### Lattice parameter a and longitudinal speed of sound of crystals with the Heusler structure

Listed here are 11 crystals with the Heusler structure with their lattice parameter a and longitudinal speed of sound, all calculated at the PBEsol level using VASP.

| crystal | a (Å) | longitudinal speed of sound (km/s) |
|---|---|---|
| Y2TlAg | 7.335 | 3.6 |
| Y2ZnHg | 7.207 | 3.8 |
| Sc2ZnCd | 6.803 | 4.9 |
| ZnPd2Bi | 6.503 | 3.5 |
| Sc2NiPd | 6.406 | 5.3 |
| LiLuCu2 | 6.361 | 3.0 |
| HfInCu2 | 6.311 | 4.4 |
| TiTaRu2 | 6.189 | 5.5 |
| FeRu2Sn | 6.148 | 5.7 |
| Li2TiAl | 6.141 | 7.1 |
| Al2NiRu | 5.841 | 6.7 |

Crystals with a higher longitudinal speed of sound tend to have a smaller lattice parameter a. Compare Y2ZnHg and LiLuCu2: 3.8 km/s against 3.0 km/s for the longitudinal speed of sound, but 7.207 Å against 6.361 Å for the lattice parameter a, so the lattice parameter a of Y2ZnHg is larger despite its higher longitudinal speed of sound.